We ran PBE calculations in Quantum ESPRESSO 7.5 for 16 films with (110) faces that contain palladium. The table shows the resulting surface energy, work function and density of states near the Fermi level.

| crystal | crystal structure | film | surface energy (J/m²) | work function (eV) | DOS within 0.2 eV of the Fermi level (states/eV per atom) |
|---|---|---|---|---|---|
| AuPd(110) | CsCl type | 13.7 Å | 1.15 | 5.261 | 0.75 |
| PdPtSi(110) | half-Heusler | 4.1 Å | 1.30 | 5.119 | 0.43 |
| Pd(110) | fcc | 9.8 Å | 1.65 | 4.907 | 2.36 |
| PdPt(110) | I4_1/amd | 7.0 Å | 1.75 | 4.898 | 2.02 |
| NiAg2Pd(110) | Pmmm | 4.6 Å | 1.01 | 4.867 | 1.08 |
| CoPdSiGe(110) | P4mm | 4.6 Å | 0.90 | 4.806 | 0.85 |
| Co2Pd(110) | I4/mmm | 5.6 Å | 1.92 | 4.789 | 1.11 |
| NiPdSiGe(110) | Pmm2 | 7.1 Å | 0.69 | 4.706 | 0.40 |
| MnCoNiPd(110) | Pmm2 | 8.6 Å | 1.62 | 4.690 | 0.94 |
| FeCo2Pd(110) | P4mm | 5.6 Å | 2.02 | 4.680 | 1.02 |
| MnCoPd2(110) | Pmmm | 6.7 Å | 1.47 | 4.674 | 1.00 |
| FePd(110) | P4/mmm | 9.6 Å | 1.80 | 4.528 | 0.88 |
| Al2AgPd(110) | Heusler | 8.9 Å | 0.81 | 4.495 | 0.30 |
| HfPd2(110) | I4/mmm | 4.8 Å | 1.46 | 4.178 | 0.63 |
| LiMgHgPd(110) | F-43m | 6.9 Å | 0.84 | 3.917 | 0.50 |
| YPdGe(110) | half-Heusler | 6.8 Å | 1.08 | 3.523 | 0.70 |

A higher density of states near the Fermi level tends to go with a higher surface energy. The trend fails for Pd(110) and FeCo2Pd(110). Pd(110) has the higher density of states near the Fermi level of the two, 2.36 states/eV per atom against 1.02 states/eV per atom. Still, its surface energy is lower, at 1.65 J/m² against 2.02 J/m².